The values in the following table, the density of states near the Fermi level, Debye temperature and elastic constant C13 of 9 crystals of space group P-4m2, were obtained from PBEsol calculations in the unnamed code.

| crystal | DOS within 0.2 eV of the Fermi level (states/eV per atom) | elastic Debye temperature (K) | C13 (GPa) |
|---|---|---|---|
| Ge3Sn | 0.1 | 288.0 | 40.91 |
| Ge3Pb | 0.1 | 222.2 | 37.89 |
| NbAl2W5 | 0.3 | 417.6 | 131.16 |
| TaW7 | 0.4 | 348.0 | 155.67 |
| WGeC2 | 0.5 | 408.2 | 144.87 |
| ZnCuS2 | 0.6 | 293.6 | 78.42 |
| AlRuN2 | 0.6 | 524.4 | 217.31 |
| VAlN2 | 0.7 | 586.6 | 145.04 |
| TaIr2Mo5 | 1.1 | 392.1 | 173.44 |

The elastic constant C13 and the density of states near the Fermi level largely go together: a higher elastic constant C13 usually comes with a higher density of states near the Fermi level. TaW7 and ZnCuS2 provide a counterexample. The elastic constant C13 of TaW7 is higher (155.67 GPa against 78.42 GPa), but the density of states near the Fermi level of TaW7 is lower (0.4 states/eV per atom against 0.6 states/eV per atom). If we separate the 3 crystals that contain germanium from the rest, their mean density of states near the Fermi level is 0.2 states/eV per atom, compared with 0.6 states/eV per atom for the rest.